For 10 crystals of space group Pmc2_1 that contain silicon, the mean nearest-neighbour distance and formation energy were calculated with PBEsol using CP2K 2026.2, and the results are collected in the table below. The column for mean atomic mass follows from each formula alone and is independent of the calculations.

| crystal | mean nearest-neighbour distance (Å) | formation energy (eV/atom) | mean atomic mass (u) |
|---|---|---|---|
| TiWSi2 | 2.4908 | -0.392 | 72.0 |
| Ni2SiGe | 2.3008 | -0.417 | 54.5 |
| Ni4SiGe | 2.3277 | -0.440 | 55.9 |
| CoNiSi2 | 2.2581 | -0.565 | 43.4 |
| CoPdSi2 | 2.3026 | -0.584 | 55.4 |
| Pd4SiGe | 2.4270 | -0.626 | 87.7 |
| NiPtSi2 | 2.3218 | -0.652 | 77.5 |
| PdPtSi2 | 2.4335 | -0.670 | 89.4 |
| PdIrSi2 | 2.4126 | -0.681 | 88.7 |
| ZrHfMo2Si2 | 2.5789 | -0.779 | 86.3 |

The mean atomic mass and the mean nearest-neighbour distance broadly rise together: entries whose mean atomic mass is higher mostly have a mean nearest-neighbour distance that is larger too. PdIrSi2 and TiWSi2 illustrate an exception: the mean atomic mass of PdIrSi2 (88.7 u) is higher than that of TiWSi2 (72.0 u), but the mean nearest-neighbour distance of PdIrSi2 (2.4126 Å) is smaller than that of TiWSi2 (2.4908 Å). The mean nearest-neighbour distance ranges from 2.2581 Å for CoNiSi2 up to 2.5789 Å for ZrHfMo2Si2.